Using MACE-MPA-0+D3(BJ) as implemented in MACE, we computed the density and volume per atom of 13 crystals of space group P3m1, and the table shows them side by side.

| crystal | density (g/cm³) | volume per atom (Å³) |
|---|---|---|
| Hf3SnO8 | 3.59 | 30.2 |
| BiSb5Te6 | 6.90 | 31.7 |
| MgZn3O4 | 4.89 | 12.1 |
| WMoSeS3 | 6.84 | 18.4 |
| MgZnSeS | 3.68 | 22.6 |
| GaIn3Te2SeS | 5.33 | 30.4 |
| Zn2TeSe | 5.47 | 25.6 |
| ZnPb2Te2S | 6.23 | 34.1 |
| AlGa2As3 | 4.74 | 22.8 |
| Mo4Te3SeS4 | 6.68 | 20.2 |
| In8Se5S3 | 5.03 | 29.1 |
| AlGaIn2Te4 | 5.33 | 32.6 |
| AlGaInAs3 | 4.91 | 24.6 |

In this table, density and volume per atom show no clear relation. The rule behind density is simple: divide the mean atomic mass by the volume per atom. Using u and Å³, then multiplying by 1.6605, gives the density in g/cm³. Splitting the table helps: the 6 entries that contain tellurium average 5.99 g/cm³ in density, the remaining ones 4.81 g/cm³. Across the table, densities run from 3.59 g/cm³ for Hf3SnO8 to 6.90 g/cm³ for BiSb5Te6.